Calculations with PBEsol in the unnamed code were made for 7 crystals that contain aluminium, and the bulk modulus and volume per atom obtained from them are listed below.

```
crystal                bulk modulus (GPa)  volume per atom (Å³)
AlGa7Pt4 (P-43m)                   135.99                17.227
Sc3Al3Ga3In2BN12 (P3)              174.32                11.838
ScAl2GaO6 (R3)                     216.72                 9.566
Al3In3Sb2As3P (P31m)                59.45                26.909
VAlFe2 (Heusler)                   239.19                11.210
AlRu3W2 (P4/mmm)                   285.98                14.100
Nb4Al3 (P6/mmm)                    164.98                16.461
```

In most cases, a crystal with a higher bulk modulus than another had a smaller volume per atom. One exception was AlRu3W2: its bulk modulus was higher than that of ScAl2GaO6 (285.98 GPa against 216.72 GPa), yet its volume per atom, 14.100 Å³, was larger than the 9.566 Å³ of ScAl2GaO6. The values of the bulk modulus spanned the range between Al3In3Sb2As3P, with 59.45 GPa, and AlRu3W2, with 285.98 GPa.